**Calculated mean nearest-neighbour distance, Debye temperature, Poisson's ratio and Young's modulus for crystals that contain tungsten**

We calculated the mean nearest-neighbour distance, Debye temperature, Poisson's ratio and Young's modulus of 19 crystals that contain tungsten with SevenNet-0. The calculations were run in SevenNet, and the results are collected in the table below.

```
crystal     structure  mean nearest-neighbour distance (Å)  elastic Debye temperature (K)  Poisson's ratio  Young's modulus (GPa)
WMo2N3          P-3m1                               2.1866                         521.77             0.34                 348.28
Nb2WCN2          P3m1                               2.2159                         511.27             0.31                 313.03
Hf2TaWC4         C2/m                               2.2376                         415.83             0.33                 291.50
TiWN             P3m1                               2.0787                         442.92             0.34                 279.35
TiTa4WC6         C2/m                               2.2104                         423.05             0.35                 276.40
ZrWN2           P-3m1                               2.2206                         428.28             0.39                 254.62
TaWCN            P3m1                               2.2135                         373.46             0.37                 247.47
HfVWC2            R3m                               2.1391                         382.31             0.36                 223.08
NbWC           P4/nmm                               2.1166                         363.10             0.37                 217.34
CrWSi4           Cmmm                               2.5489                         454.42             0.35                 204.39
Hf3WO8             P1                               2.0806                         377.64             0.31                 174.34
TaWMo2P4           Cm                               2.4527                         349.42             0.37                 170.42
CoW              R-3m                               2.6086                         274.03             0.42                 158.51
NbCo3Rh3W       P-4m2                               2.6274                         291.38             0.39                 138.59
TaNbW2           P2/m                               2.8045                         217.84             0.42                 121.88
W2MoSi6          C222                               2.5610                         309.73             0.41                 115.84
HfWO4              Pc                               2.0826                         295.57             0.38                 110.68
TiTaW2           P2/m                               2.7395                         211.86             0.42                 108.10
Zn3W       Cu3Au type                               2.7360                         250.01             0.38                  98.97
```

The mean nearest-neighbour distance ranges from 2.0787 Å for TiWN to 2.8045 Å for TaNbW2. The mean nearest-neighbour distance and the Poisson's ratio tend to go together here. Where the mean nearest-neighbour distance is larger, the Poisson's ratio is mostly higher as well. One exception is Hf2TaWC4. Its mean nearest-neighbour distance is larger than that of HfWO4 (2.2376 Å against 2.0826 Å), yet its Poisson's ratio is lower (0.33 against 0.38). Hf3WO8 and HfWO4 have nearly the same mean nearest-neighbour distance (2.0806 Å and 2.0826 Å), but clearly different Poisson's ratios: 0.31 and 0.38.